# Calculated linear thermal expansion coefficient at 300 K, entropy at 298 K and elastic constant C12 of crystals that contain zinc

The table lists the linear thermal expansion coefficient at 300 K, entropy at 298 K and elastic constant C12 of 9 crystals that contain zinc, calculated with PET-OMAD-S in UPET 0.3.1.

<table>
<tr><th>crystal</th><th>structure</th><th>linear thermal expansion at 300 K (×10⁻⁶/K)</th><th>entropy at 298 K (J/(K·mol of atoms))</th><th>C12 (GPa)</th></tr>
<tr><td>ZnCd2Te3</td><td>I-4m2</td><td>5</td><td>45.20</td><td>23.34</td></tr>
<tr><td>Zn2TeSe</td><td>P-4m2</td><td>8</td><td>38.96</td><td>24.34</td></tr>
<tr><td>ZnIn2Se4</td><td>I-4</td><td>7</td><td>40.17</td><td>27.44</td></tr>
<tr><td>ZnBeCdTe3</td><td>P3m1</td><td>7</td><td>38.99</td><td>29.94</td></tr>
<tr><td>Zn2CdSe2S</td><td>I-4m2</td><td>6</td><td>36.36</td><td>31.55</td></tr>
<tr><td>CdZnS2</td><td>R3m</td><td>6</td><td>32.78</td><td>47.07</td></tr>
<tr><td>ZnGeAs2</td><td>I-42d</td><td>7</td><td>33.97</td><td>50.79</td></tr>
<tr><td>Zn2BeS3</td><td>P3m1</td><td>7</td><td>24.92</td><td>53.83</td></tr>
<tr><td>ZnNi</td><td>P4/mmm</td><td>12</td><td>30.06</td><td>95.46</td></tr>
</table>

Entropy at 298 K and elastic constant C12 mostly run opposite: a higher entropy at 298 K usually means a lower elastic constant C12. Counterexample: ZnIn2Se4 and Zn2TeSe. Entropy at 298 K: 40.17 J/(K·mol of atoms) and 38.96 J/(K·mol of atoms). Elastic constant C12: 27.44 GPa and 24.34 GPa. So ZnIn2Se4 has the higher entropy at 298 K and yet the higher elastic constant C12. For the 3 crystals that contain tellurium, the elastic constant C12 averages 25.87 GPa. For the remaining crystals it averages 51.02 GPa. The highest elastic constant C12 belongs to ZnNi, at 95.46 GPa. The lowest belongs to ZnCd2Te3, at 23.34 GPa.